For 7 crystals of space group P-3m1 that contain thallium, the density, lattice parameter c, bulk modulus and Young's modulus were calculated with PET-OMat-S, using UPET. The results are gathered in the table below.

```
crystal,density (g/cm³),c (Å),bulk modulus (GPa),Young's modulus (GPa)
TlIr2Si2,12.3,4.89,121.55,43
TlIr2Ge2,13.0,4.92,132.83,58
TlIr2Sn2,13.1,5.69,114.01,84
TlIr2Pb2,14.7,5.89,95.53,56
La3Zn2Tl,7.3,6.72,40.90,45
La3ZnTl2,8.1,6.83,42.39,32
MgTl2C2,8.8,7.27,54.13,25
```

The lattice parameter c and the bulk modulus tend to move in opposite directions: where the lattice parameter c is larger, the bulk modulus is mostly lower. We should not read too much into this tendency. For MgTl2C2 the lattice parameter c is 7.27 Å and for La3Zn2Tl it is 6.72 Å, so MgTl2C2 has the larger lattice parameter c. Its bulk modulus, however, is higher, at 54.13 GPa against 40.90 GPa. Among the crystals, 4 contain iridium. Their mean lattice parameter c is 5.35 Å, against 6.94 Å for the other crystals.